The table below summarises the volume per atom, maximum atomic spin moment and formation energy of 7 crystals of space group C2/m that contain rhodium. All values were obtained from PBEsol calculations performed in VASP.

| crystal | volume per atom (Å³) | max. spin moment of an atom (μB) | formation energy (eV/atom) |
|---|---|---|---|
| Al2CoRh | 12.899 | 0.567 | -0.471 |
| Ni2Rh3Ru | 12.567 | 0.166 | 0.084 |
| Co2Rh3Ru | 12.501 | 1.156 | 0.102 |
| Co2Rh | 11.584 | 1.706 | 0.078 |
| Co5Rh | 11.049 | 1.719 | 0.062 |
| Fe3Ni8Rh | 10.946 | 2.854 | -0.064 |
| Co7Rh | 10.903 | 1.731 | 0.051 |

Across the table, the volume per atom spans from 10.903 Å³ in Co7Rh up to 12.899 Å³ in Al2CoRh. On the whole, the data show an inverse tendency, with a smaller volume per atom mostly found alongside a larger maximum atomic spin moment. Comparing Al2CoRh with Ni2Rh3Ru illustrates a departure from the trend. With a maximum atomic spin moment of 0.567 μB against 0.166 μB, Al2CoRh might be expected to follow the pattern, yet its volume per atom of 12.899 Å³ is larger than the 12.567 Å³ found for Ni2Rh3Ru.